Here we give calculated volume per atom and minimum optical phonon frequency for 18 crystals that contain hafnium. All values come from MACE-MPA-0 runs in MACE 0.3.16.

```
crystal	structure	volume per atom (Å³)	min. optical phonon at Γ (cm⁻¹)
ZrHfGe2O6	P4/mmm	14.12	-253
HfNbPb2O6	Fm-3m	14.12	-117
Hf3Cr2N5	R-3m	10.32	58
Rb4HfSe4	P-43m	37.52	34
MgHfIn2O6	P-6m2	13.09	-74
HfVWC3	P-3m1	10.56	54
CaHfPd4P4	C2/m	16.26	32
HfGa2Co2	I4/mmm	14.67	48
HfTaC2	P4/nmm	11.77	111
MgHf2ZnO6	R3	11.85	110
Zr4Hf2C3N3	Cm	12.38	105
Ba3HfPb2O9	P4/mmm	15.88	49
HfS2	Pca2_1	19.83	53
Hf3Ta3Al2C4	P3m1	14.18	40
HfSi3Ge2C2	Cm	14.93	66
HfNb2SnO8	P-4m2	11.81	-101
HfTi2VO8	P422	10.05	-158
Ba3ZrHfSnO9	Amm2	14.97	76
```

No clear link between volume per atom and minimum optical phonon frequency appears in these data. In this set, the minimum optical phonon frequency is highest for HfTaC2 (111 cm⁻¹) and lowest for ZrHfGe2O6 (-253 cm⁻¹).

For the phonon table, negative values indicate imaginary frequencies, which tell us the structure is not stable in this arrangement.